### Computed band gaps for crystals that contain gallium

The table below lists the band gaps of 12 crystals that contain gallium, calculated with mBJ in VASP. The geometries come from an earlier relaxation with PBEsol. The mean atomic mass is not a calculated result but follows directly from the chemical formula.

```
crystal               mean atomic mass (u)  band gap (eV)
GaInHgTe4 (Aem2)                     127.9          0.880
Al2GaIn2Sb5 (Imm2)                    96.2          1.018
GaAgSe2 (I-42d)                       83.9          1.384
GaAgSeS (I2_12_12_1)                  72.2          1.763
AlGa3As3P (Pm)                        61.5          1.838
Sc2GaN3 (Immm)                        33.6          1.883
Ga3AsP2 (I-4m2)                       57.7          2.214
AlGa4InN6 (Cm)                        42.1          2.538
GaAlN2 (P4/mmm)                       31.2          2.677
Al3Ga2InN6 (Cm)                       34.9          3.573
Ga2O3 (R-3)                           37.5          4.936
GaNO4 (I-4)                           24.6          7.114
```

Among these crystals, GaNO4 shows the largest band gap (7.114 eV), while GaInHgTe4 shows the smallest (0.880 eV). Crystals with a higher mean atomic mass generally have a smaller band gap. Against this tendency, the band gap of AlGa4InN6 is larger than that of Sc2GaN3, 2.538 eV as opposed to 1.883 eV, even though AlGa4InN6 has the higher mean atomic mass of the two (42.1 u as opposed to 33.6 u). For the 5 crystals that contain nitrogen, the mean band gap comes to 3.557 eV, whereas the other crystals average 2.005 eV.